Here we give the maximum shift of a host atom and outward shift of the neighbours for 9 silicon vacancies. These are calculated values, obtained with Tersoff in LAMMPS.

| crystal | crystal structure | defect | max. shift of a host atom (Å) | mean outward shift of neighbours (Å) |
|---|---|---|---|---|
| Si2Ge3 | R3m | Si vacancy (site 3 of 4), cell of 29 atoms | 2.5 | -0.593 |
| SiGe3 | R-3m | Si vacancy, cell of 31 atoms | 2.4 | -0.595 |
| Si3Ge2 | Imm2 | Si vacancy (next to 1 Ge and 3 Si), cell of 29 atoms | 2.4 | -0.576 |
| SiO2 | I-4 | Si vacancy, cell of 35 atoms | 0.8 | -0.369 |
| Si13Ge | R3m | Si vacancy (site 9 of 13), cell of 41 atoms | 0.6 | -0.074 |
| Si3C | P3m1 | Si vacancy (next to 3 C), cell of 35 atoms | 0.5 | 0.540 |
| Si15C | Amm2 | Si vacancy (site 5 of 11), cell of 31 atoms | 0.5 | 0.382 |
| Si2Ge | P3m1 | Si vacancy (site 1 of 8), cell of 47 atoms | 0.3 | 0.140 |
| Si3Ge | Pm | Si vacancy (site 9 of 9), cell of 23 atoms | 0.2 | 0.168 |

Sorting the table by maximum shift of a host atom shows the outward shift of the neighbours mostly decreasing as the maximum shift of a host atom increases. The Si vacancy in Si3C goes against the trend when set beside the Si vacancy in Si3Ge. Its maximum shift of a host atom is larger, 0.5 Å against 0.2 Å, while its outward shift of the neighbours is larger, 0.540 Å against 0.168 Å. Of all the crystals in the table, the Si vacancy in Si2Ge3 has the largest maximum shift of a host atom (2.5 Å) and the Si vacancy in Si3Ge has the smallest maximum shift of a host atom (0.2 Å).